Computed maximum gap near the Fermi level and defect formation energy across point defects in crystals that contain germanium

Collected here are the maximum gap near the Fermi level and defect formation energy of 10 point defects in crystals that contain germanium, as obtained from PBE calculations in Quantum ESPRESSO.

```
crystal,crystal structure,defect,max. gap near the Fermi level (eV),defect formation energy (eV)
Ge3N4,Fd-3m,"Ge vacancy (4-fold site), cell of 27 atoms",1.1,7.517
SiGe2SnO8,Cmm2,"O vacancy (next to 1 Ge, 1 O, 1 Si and 1 Sn), cell of 23 atoms",1.9,3.424
Al4SiGeS10,Pmn2_1,"S vacancy (site 5 of 8), cell of 31 atoms",1.6,2.880
In2Ge2O7,C2/m,"Ge interstitial, cell of 34 atoms",1.4,2.832
Si5GeN8,I-4,"Ge-on-Si antisite (site 2 of 2), cell of 28 atoms",3.4,2.278
Si11Ge,Pmm2,"H interstitial, cell of 25 atoms",0.4,1.418
In6PtGe2O9,Fm-3m,"Ge-on-In antisite, cell of 36 atoms",1.0,1.340
Ge2SnN4,Imma,"Sn-on-Ge antisite (6-fold site), cell of 28 atoms",0.6,0.564
Ge2TeS,Cm,"Te-on-S antisite, cell of 36 atoms",0.5,0.402
Si3Ge7,R3m,"Ge-on-Si antisite (site 2 of 3), cell of 30 atoms",0.3,-0.098
```

A tendency can be seen for the maximum gap near the Fermi level to be larger in crystals whose defect formation energy is higher. Compared with the Ge-on-Si antisite in Si5GeN8, the Ge vacancy in Ge3N4 has the higher defect formation energy (7.517 eV against 2.278 eV). Even so, its maximum gap near the Fermi level is smaller: 1.1 eV against 3.4 eV. The maximum gap near the Fermi level spans from 0.3 eV for the Ge-on-Si antisite in Si3Ge7 up to 3.4 eV for the Ge-on-Si antisite in Si5GeN8.

The defects are neutral, and their energies are for atoms exchanged with the pure elements.